# Maximum zone-centre phonon frequency without LO shift, volume per atom, density and formation energy across crystals that contain chromium

The maximum zone-centre phonon frequency without LO shift, volume per atom, density and formation energy below were calculated for 16 crystals that contain chromium with PBEsol, using the unnamed code.

| crystal | structure | max. phonon at Γ, no LO shift (cm⁻¹) | volume per atom (Å³) | density (g/cm³) | formation energy (eV/atom) |
|---|---|---|---|---|---|
| LaCrSbO | P4/nmm | 388.2 | 19.9 | 6.853 | -1.557 |
| CrIn2TeO8 | Cmmm | 743.0 | 11.7 | 6.329 | -1.467 |
| CrBiO3 | R32 | 597.1 | 12.6 | 8.117 | -1.427 |
| Na3CrBr6 | P-31c | 277.9 | 28.3 | 3.526 | -1.351 |
| Na3CrI6 | P-31c | 229.4 | 35.4 | 4.135 | -1.055 |
| ZrCr2N3 | I4/mmm | 631.0 | 9.9 | 6.635 | -0.900 |
| ZrCrCN | P4/mmm | 660.1 | 10.6 | 6.631 | -0.698 |
| CrWSi4 | C2/m | 471.1 | 12.6 | 7.676 | -0.441 |
| CrMo3C2N2 | P-6m2 | 733.6 | 9.5 | 8.535 | -0.374 |
| CrMoCN | P-6m2 | 722.8 | 9.0 | 8.040 | -0.364 |
| CrB4 | Immm | 962.2 | 7.3 | 4.346 | -0.347 |
| CrRh3 | Cu3Au type | 236.0 | 13.1 | 11.461 | -0.118 |
| Cr3Ga | Pm-3n | 324.0 | 11.7 | 8.038 | -0.080 |
| Mn8Cr | I4/mmm | 296.0 | 10.6 | 8.587 | 0.071 |
| HfTa2CrW2 | C2/m | 353.9 | 16.8 | 15.813 | 0.103 |
| ScCr2 | P6_3/mmc | 308.1 | 14.3 | 5.750 | 0.150 |

Where the maximum zone-centre phonon frequency without LO shift is higher, the volume per atom is usually smaller. LaCrSbO and Mn8Cr are an exception. With 388.2 cm⁻¹ against 296.0 cm⁻¹, LaCrSbO has the higher maximum zone-centre phonon frequency without LO shift, yet its volume per atom of 19.9 Å³ is larger than the 10.6 Å³ of Mn8Cr. Averaged over the 3 crystals that contain carbon, the maximum zone-centre phonon frequency without LO shift is 705.5 cm⁻¹. For the others it is 447.5 cm⁻¹. Of all entries, CrB4 has the highest maximum zone-centre phonon frequency without LO shift (962.2 cm⁻¹) and Na3CrI6 the lowest maximum zone-centre phonon frequency without LO shift (229.4 cm⁻¹).